**Gap between filled and empty levels and maximum atomic spin moment for silicon-doped crystals**

Listed here are 11 silicon-doped crystals with their gap between filled and empty levels and maximum atomic spin moment. I obtained every value from r2SCAN calculations run in GPAW.

| crystal | crystal structure | defect | gap between filled and empty levels (eV) | max. spin moment of an atom (μB) |
|---|---|---|---|---|
| MgSnP2S6 | – | Si-doped, sheet, cell of 30 atoms | 0.00 | 0.1 |
| LiZnPS4 | I-4 | Si-doped, cell of 35 atoms | 0.00 | 0.1 |
| CaAs2O6 | P-31m | Si-doped, cell of 27 atoms | 0.00 | 0.1 |
| AlBN2 | P3m1 | Si-doped, cell of 36 atoms | 1.21 | 0.1 |
| Na3P | P6_3/mmc | Si-doped, cell of 24 atoms | 0.00 | 0.2 |
| SrN6 | Fddd | Si-doped, cell of 42 atoms | 1.00 | 0.2 |
| RbNa2BO3 | Pmmn | Si-doped, cell of 28 atoms | 1.56 | 0.2 |
| Al4PN3 | Pm | Si-doped, cell of 32 atoms | 0.58 | 0.2 |
| ZnH8Br2N4 | C2/m | Si-doped, cell of 30 atoms | 1.12 | 0.2 |
| BN | – | Si-doped, sheet, cell of 32 atoms | 2.35 | 0.3 |
| Li3SbS3 | R-3 | Si-doped, cell of 28 atoms | 1.44 | 0.3 |

As a rule, a larger gap between filled and empty levels goes with a larger maximum atomic spin moment in this table, with some exceptions. Si-doped AlBN2 and Si-doped Na3P go against this: Si-doped AlBN2 has the larger gap between filled and empty levels of the two (1.21 eV against 0.00 eV), yet its maximum atomic spin moment is smaller (0.1 μB against 0.2 μB). Among the 3 entries that contain boron, the gap between filled and empty levels averages 1.71 eV. The remaining crystals average 0.52 eV.